We calculated the minimum direct gap, density and formation energy of 18 crystals that contain boron with PBE, using VASP, and list them in the table. Unlike the other columns, the mean atomic mass is not calculated but taken from the chemical formula.

```
crystal,structure,minimum direct gap (eV),density (g/cm³),mean atomic mass (u),formation energy (eV/atom)
InBN2,R-3m,0.6,6.99,38.4,0.9322
MgZnB4C4,P2/m,1.1,3.20,18.1,-0.0161
BAs,zinc blende,3.2,5.10,42.9,-0.0182
In3BP4,Pm,0.2,4.49,59.9,-0.0324
AlB4P5,Cm,0.7,2.81,22.5,-0.3162
CuBS2,I-42d,1.8,4.02,34.6,-0.3463
B2SbN3,Cm,0.7,3.38,30.9,-0.3703
Al2InB3N6,P3m1,0.7,4.35,23.8,-0.5196
AlInB2N4,Pm,0.8,4.35,27.4,-0.5564
Y4Ga3BN8,Pm,0.6,4.80,43.0,-0.7929
ScB4N5,R3m,2.1,3.59,15.8,-0.8193
Y2AlBN4,Cm,2.2,4.21,34.0,-1.0484
BN,zinc blende,8.8,3.46,12.4,-1.2103
Sc3BN4,Cmc2_1,1.3,3.60,25.2,-1.3349
CaPtB2O6,R-3,2.4,5.34,35.3,-2.0584
ScB3O6,C2,4.4,2.41,17.3,-2.7060
MgZrB2O6,R-3,4.3,3.81,23.3,-2.8194
LaY3B4O12,R32,4.1,4.12,32.0,-3.1118
```

The largest minimum direct gap belongs to BN (8.8 eV) and the smallest to In3BP4 (0.2 eV). On the whole, the minimum direct gap is smaller where the formation energy is higher, although the rule is not strict. BAs and Y4Ga3BN8 provide a counterexample. The formation energy of BAs is higher (-0.0182 eV/atom against -0.7929 eV/atom), but the minimum direct gap of BAs is larger (3.2 eV against 0.6 eV). A mean minimum direct gap of 0.6 eV belongs to the 4 crystals that contain indium, and one of 2.7 eV to all the others.